Computed mean nearest-neighbour distance and formation energy across crystals of two elements

The following table gathers 12 crystals of two elements, together with their mean nearest-neighbour distance and formation energy as calculated at the r2SCAN level in VASP 6.6.1. The mean atomic mass is included for comparison. It follows from the formula rather than from any calculation.

```
crystal              mean nearest-neighbour distance (Å)  mean atomic mass (u)  formation energy (eV/atom)
GeC5 (P3m1)                                       1.5938                 22.11                        0.75
Rh3Ru (Cu3Au type)                                2.6863                102.45                        0.04
Mg3Zn (Cu3Au type)                                3.0316                 34.57                       -0.01
TaAs (P-62m)                                      2.5223                127.94                       -0.02
In3Au (P4/mmm)                                    3.0481                135.36                       -0.08
HfFe2 (cubic Laves)                               2.6227                 96.73                       -0.26
HfGe (NiAs type)                                  2.7460                125.56                       -0.59
GeO2 (fluorite)                                   2.0568                 34.88                       -1.10
Ba4Bi3 (I-43d)                                    3.5723                168.04                       -1.16
GeO2 (P6_3/mmc)                                   1.7166                 34.88                       -1.65
YN (P6_3/mmc)                                     2.3204                 51.46                       -1.92
HfO2 (P3_121)                                     1.9366                 70.16                       -3.51
```

The formation energy ranges from -3.51 eV/atom for HfO2 up to 0.75 eV/atom for GeC5. The mean nearest-neighbour distance and the formation energy do not appear to be related in any clear way for these crystals.